Notes on films with (110) faces: surface energy, ionisation energy, minimum direct gap and mean nearest-neighbour distance

Here are 15 films with (110) faces. For each one we give the surface energy, ionisation energy, minimum direct gap and mean nearest-neighbour distance, calculated with r2SCAN in the unnamed code.

| crystal | crystal structure | film | surface energy (J/m²) | ionisation energy (eV) | minimum direct gap (eV) | mean nearest-neighbour distance (Å) |
|---|---|---|---|---|---|---|
| GeO2(110) | rutile | 15.6 Å | 1.20 | 8.150 | 2.2 | 1.85 |
| Mg2V2O7(110) | C2/m | 15.1 Å | 0.68 | 7.777 | 3.1 | 1.77 |
| TiO2(110) | C2/m | 7.2 Å | 0.73 | 7.641 | 3.4 | 1.82 |
| CdS(110) | zinc blende | 10.3 Å | 0.47 | 6.212 | 2.0 | 2.50 |
| ZnO(110) | P4_2/mnm | 13.7 Å | 1.13 | 6.055 | 1.4 | 1.91 |
| SnSeS(110) | Imma | 8.1 Å | 0.33 | 6.051 | 1.0 | 2.56 |
| HfO2(110) | Pca2_1 | 7.2 Å | 1.70 | 6.039 | 4.5 | 2.02 |
| GaN(110) | zinc blende | 11.3 Å | 2.02 | 5.918 | 2.0 | 1.91 |
| CdSe(110) | zinc blende | 6.6 Å | 0.39 | 5.879 | 1.9 | 2.60 |
| YTaO4(110) | C2/c | 14.2 Å | 1.24 | 5.512 | 4.5 | 1.96 |
| BAs(110) | zinc blende | 15.3 Å | 1.60 | 5.276 | 1.7 | 2.05 |
| CdGeAs2(110) | I-42d | 8.4 Å | 0.57 | 5.218 | 1.0 | 2.46 |
| BeSnAs2(110) | I-42d | 7.9 Å | 0.83 | 5.195 | 1.1 | 2.33 |
| InAs(110) | zinc blende | 6.5 Å | 0.61 | 5.131 | 1.2 | 2.63 |
| InSb(110) | zinc blende | 13.7 Å | 0.44 | 4.738 | 0.8 | 2.83 |

Among the crystals that contain oxygen, 6 in all, the mean minimum direct gap is 3.2 eV. Among the others it is 1.4 eV. Crystals with a larger minimum direct gap tend to have a smaller mean nearest-neighbour distance. CdSe(110) and BeSnAs2(110) break the pattern. CdSe(110) has the larger minimum direct gap, at 1.9 eV against 1.1 eV. Its mean nearest-neighbour distance, 2.60 Å, is larger than the 2.33 Å of BeSnAs2(110).